# Computed net spin moment per atom and work function in films that contain cobalt

The following table gives the net spin moment per atom and work function of 7 films that contain cobalt. Every value in it was calculated with PBEsol in SIESTA 5.4.2.

```
crystal          crystal structure                     film  net moment per atom (μB)  work function (eV)
CoCu(001)                     P2/m                   22.3 Å                       0.8                5.02
Al2CoAg(110)                  P4mm                    6.8 Å                       0.0                4.44
FeCo2Ni2Pt(001)                  –  10 Å, Fe at the surface                       1.4                4.32
CoRh(11-20)                   R-3m                    5.2 Å                       1.4                4.29
Co2Ni2Cu(001)                 Immm                    6.2 Å                       1.0                4.13
Fe2Co5(110)                      –   9 Å, Fe at the surface                       2.0                3.71
LaCoCuGe2(100)               I-4m2                    6.2 Å                       0.0                3.50
```

Knowing the net spin moment per atom of a crystal in this table tells us little about its work function.